Results for crystals that contain indium: mean nearest-neighbour distance and bulk modulus

The table lists 10 crystals that contain indium with their mean nearest-neighbour distance and bulk modulus. All values were calculated with PBE in CP2K 2026.2.

```
crystal             mean nearest-neighbour distance (Å)  bulk modulus (GPa)
Li2InPb (P4/mmm)                                   3.05                30.4
InBi (wurtzite)                                    2.97                30.8
Al3InSb4 (P-43m)                                   2.73                46.3
In4Sb2AsP (P3m1)                                   2.72                43.0
Al2In2Sb3As (Cmm2)                                 2.66                43.8
In3AsP2 (P3m1)                                     2.60                55.1
InCuSn2P4 (I-4)                                    2.42                62.1
InN (rock salt)                                    2.37               154.5
In3AsN2 (I-4m2)                                    2.31                85.3
InBPN (P3m1)                                       1.83               123.8
```

InN has the highest bulk modulus in the table, 154.5 GPa. Li2InPb has the lowest, 30.4 GPa. As a tendency, the mean nearest-neighbour distance is smaller in crystals whose bulk modulus is higher. An exception to the trend: Al3InSb4 has a higher bulk modulus than In4Sb2AsP (46.3 GPa against 43.0 GPa), but a larger mean nearest-neighbour distance (2.73 Å against 2.72 Å). The 3 crystals that contain nitrogen have a mean bulk modulus of 121.2 GPa. The others have a mean of 44.5 GPa.